This table covers 6 point defects in crystals that contain tungsten. For each crystal it gives distance to the site's neighbours, substitution energy and change in volume per atom. The values come from rev-vdW-DF2 calculations run in VASP.

```
crystal    crystal structure                      defect  mean distance to neighbours (Å)  substitution energy (eV)  change in volume (%)
WS2                 P6_3/mmc  Ir-doped, cell of 24 atoms                            2.458                       3.9                  0.62
NbWTe2Se2              P-6m2  Sb-doped, cell of 24 atoms                            3.005                       2.0                  4.62
WTeS                   P-6m2  Cl-doped, cell of 24 atoms                            2.560                       1.4                  1.05
WMo3Te4S4               P3m1  Sb-doped, cell of 36 atoms                            2.778                       0.9                 -0.36
WMoTe2Se2              P-6m2  Cl-doped, cell of 24 atoms                            2.546                       0.6                  0.16
NbW3SeS7                P3m1  Br-doped, cell of 48 atoms                            2.645                      -0.8                  0.12
```

In this table, a larger change in volume per atom tends to go with a higher substitution energy. The tendency has exceptions. Sb-doped NbWTe2Se2 and Ir-doped WS2 are an example of an exception. Although the change in volume per atom of Sb-doped NbWTe2Se2 is larger, at 4.62 % against 0.62 %, its substitution energy is lower, at 2.0 eV against 3.9 eV. The largest change in volume per atom in the table is that of Sb-doped NbWTe2Se2, 4.62 %. The smallest is that of Sb-doped WMo3Te4S4, -0.36 %. Defect energies are given for atoms exchanged with the pure elements. The defects carry no charge.